### Crystals of two elements: calculated band gaps

Below are 12 crystals of two elements. Their band gaps come from HSE06@PBE calculations carried out in GPAW. Before these calculations, the crystal structures had been relaxed with PBEsol. The mean atomic mass needs no calculation beyond the formula itself.

```
crystal          mean atomic mass (u)  band gap (eV)
SrH2 (Pnma)                     29.88           4.11
BeO (P4_2/mnm)                  12.51           9.05
GeO2 (C2)                       34.88           5.33
SnS2 (P6_222)                   60.94           1.87
Te8S (C2)                      116.98           0.54
HfO2 (P2_12_12)                 70.16           5.68
BaSe2 (C2/c)                    98.42           1.35
MgTe (P6_3mc)                   75.95           3.26
PbSe (P6_3/mmc)                143.09           1.57
Si3Ge5 (Cm)                     55.93           1.03
Ge3N4 (Fd-3m)                   39.13           3.34
CO2 (C2/c)                      14.67           9.26
```

A higher mean atomic mass tends to go with a smaller band gap in this table. The tendency does not hold for HfO2 and Ge3N4. Although HfO2 has the higher mean atomic mass, 70.16 u compared with 39.13 u, its band gap of 5.68 eV is larger than the 3.34 eV of Ge3N4. CO2 has the largest band gap in the table, 9.26 eV, and Te8S the smallest, 0.54 eV.